We calculated the densities of states near the Fermi level of 9 crystals that contain tin with PW91, using VASP, and the results are given below. The mean atomic mass came from the formula, not from the calculations.

```
crystal        structure  DOS within 0.2 eV of the Fermi level (states/eV per atom)  mean atomic mass (u)
HfSnSe4            P-4m2                                                      0.212                 102.2
Au5Sn                R32                                                      0.290                 183.9
Zn4SnTe4Se          P4mm                                                      0.337                  97.0
SnP            rock salt                                                      0.342                  74.8
Cu3AuSn4            P2/m                                                      0.345                 107.8
Si5Sn                R32                                                      0.400                  43.2
CaLiSn2            F-43m                                                      0.472                  71.1
Si2Sn       antifluorite                                                      0.605                  58.3
SnS2            fluorite                                                      1.034                  60.9
```

Of all entries, the density of states near the Fermi level was highest for SnS2 (1.034 states/eV per atom) and lowest for HfSnSe4 (0.212 states/eV per atom). A higher density of states near the Fermi level tended to go with a lower mean atomic mass. A counterexample was Cu3AuSn4 compared with Zn4SnTe4Se. Its density of states near the Fermi level of 0.345 states/eV per atom exceeded the 0.337 states/eV per atom of Zn4SnTe4Se, but its mean atomic mass of 107.8 u was higher than the 97.0 u of Zn4SnTe4Se.